## Change in volume per atom and distance to the site's neighbours of point defects in crystals that contain arsenic

Using VASP with r2SCAN, the change in volume per atom and distance to the site's neighbours were calculated for 9 point defects in crystals that contain arsenic, and the results are collected in the table below.

```
crystal      crystal structure                      defect  change in volume (%)  mean distance to neighbours (Å)
RbSn2AsBr2               P-6m2   S-doped, cell of 24 atoms                  -1.0                            3.241
Mg4PbAs2P2              P4/mmm  Ge-doped, cell of 36 atoms                   0.2                            3.191
Mg3SbAs                     Pm  Sn-doped, cell of 30 atoms                   1.9                            2.899
Al4GaSb4As                  Cm  Pb-doped, cell of 30 atoms                   2.5                            2.897
In6Sb5As                  P3m1                    6.67% Sn                  -0.1                            2.786
Ga3In2SbAs4                R3m                    16.7% Cd                  -0.5                            2.604
GaInAs2                     Cm                     8.33% S                   0.7                            2.585
AlIn3AsP3                 P3m1                    8.33% Si                   0.5                            2.512
Ga2In3As5                  R3m  Ge-doped, cell of 30 atoms                  -0.4                            2.497
```

Among these crystals, the change in volume per atom is largest for Pb-doped Al4GaSb4As (2.5 %) and smallest for S-doped RbSn2AsBr2 (-1.0 %). Knowing the change in volume per atom of a crystal here does not say much about its distance to the site's neighbours.